For 14 crystals of space group P6_3mc that contain oxygen we computed the density and mean nearest-neighbour distance with PET-OMat-S in UPET, and the results are collected in the table. We list the mean atomic mass as well, but it is fixed by the formula and not computed in these runs.

| crystal | density (g/cm³) | mean atomic mass (u) | mean nearest-neighbour distance (Å) |
|---|---|---|---|
| Ba4Br6O | 4.5 | 95.0 | 2.995 |
| La4NiS6O | 5.2 | 68.6 | 2.519 |
| La4MnS6O | 5.1 | 68.2 | 2.518 |
| SiSn6O8 | 5.1 | 57.9 | 1.959 |
| CdCu2O3 | 6.0 | 47.9 | 2.002 |
| AlSbO4 | 2.5 | 35.5 | 1.763 |
| Mg2CdO3 | 4.2 | 34.8 | 2.023 |
| ZrTiO4 | 2.0 | 33.8 | 1.847 |
| TiGeO4 | 2.2 | 30.7 | 1.760 |
| Li2NbCo3O8 | 5.1 | 29.4 | 1.889 |
| VAlO4 | 1.8 | 23.7 | 1.735 |
| Na6MnO4 | 2.7 | 23.4 | 2.218 |
| CaHClO | 2.3 | 23.1 | 1.758 |
| Li6MnO4 | 2.5 | 14.6 | 1.919 |

Among these crystals, VAlO4 has the lowest density, 1.8 g/cm³, while CdCu2O3 has the highest density, 6.0 g/cm³. Most crystals with a larger mean nearest-neighbour distance also show a higher density, but this holds as a tendency rather than a rule. Compare Ba4Br6O with CdCu2O3. Although Ba4Br6O has a larger mean nearest-neighbour distance (2.995 Å versus 2.002 Å), its density is lower (4.5 g/cm³ versus 6.0 g/cm³). A further exception is Na6MnO4 compared with Li2NbCo3O8: Na6MnO4 has the larger mean nearest-neighbour distance (2.218 Å against 1.889 Å), yet its density is lower (2.7 g/cm³ against 5.1 g/cm³). For CdCu2O3 the mean nearest-neighbour distance is 2.002 Å, for Mg2CdO3 it is 2.023 Å, almost the same. Their density, on the other hand, is 6.0 g/cm³ and 4.2 g/cm³.